Table of formation energy and band gap for crystals that contain zirconium

In this exercise we work with 9 crystals that contain zirconium, whose formation energy and band gap were computed at the RPBE level in GPAW 26.7.0.

```
crystal     structure  formation energy (eV/atom)  band gap (eV)
ZrHfN2         P4/mmm                      −1.538          0.000
ZrVC2          P4/mmm                      −0.510          0.000
ZrTa2C3        I4/mmm                      −0.758          0.000
Zr3Te2S           R32                      −0.992          0.000
ZrRu        CsCl type                      −0.652          0.000
ZrAlAg2BO6        R3m                      −1.809          0.999
ZrSi2GeO8        Cmm2                      −2.182          2.254
K2ZrAlBO6         R3m                      −2.412          3.401
Ba2ZrSnO6       Fm-3m                      −2.564          3.569
```

Band gap and formation energy tend to move in opposite directions here, a larger band gap mostly coming with a lower formation energy. The formation energy ranges from −2.564 eV/atom for Ba2ZrSnO6 up to −0.510 eV/atom for ZrVC2.